Calculated mean nearest-neighbour distance, maximum atomic spin moment, degree of spin polarisation near the Fermi level and formation energy of 6 crystals of space group Pmm2 (vdW-DF-C09, SIESTA).

| crystal | mean nearest-neighbour distance (Å) | max. spin moment of an atom (μB) | degree of spin polarisation (%) | formation energy (eV/atom) |
|---|---|---|---|---|
| TiAlAg6 | 2.80 | 0.369 | 9.5 | -0.002 |
| Co2NiIr | 2.50 | 1.745 | 21.5 | 0.021 |
| Co2NiRh | 2.49 | 1.762 | 31.9 | 0.039 |
| Co2NiCu | 2.45 | 1.583 | 69.5 | 0.098 |
| Co2NiPd | 2.48 | 1.765 | 71.8 | 0.080 |
| Co2NiAg | 2.48 | 1.657 | 72.0 | 0.337 |

- Where the degree of spin polarisation near the Fermi level is higher, the formation energy is mostly higher as well.
- The trend does not hold for Co2NiPd and Co2NiCu. Co2NiPd has the higher degree of spin polarisation near the Fermi level, 71.8 % against 69.5 %, but its formation energy is lower, 0.080 eV/atom against 0.098 eV/atom.
- Co2NiAg has the highest formation energy (0.337 eV/atom), TiAlAg6 the lowest formation energy (-0.002 eV/atom).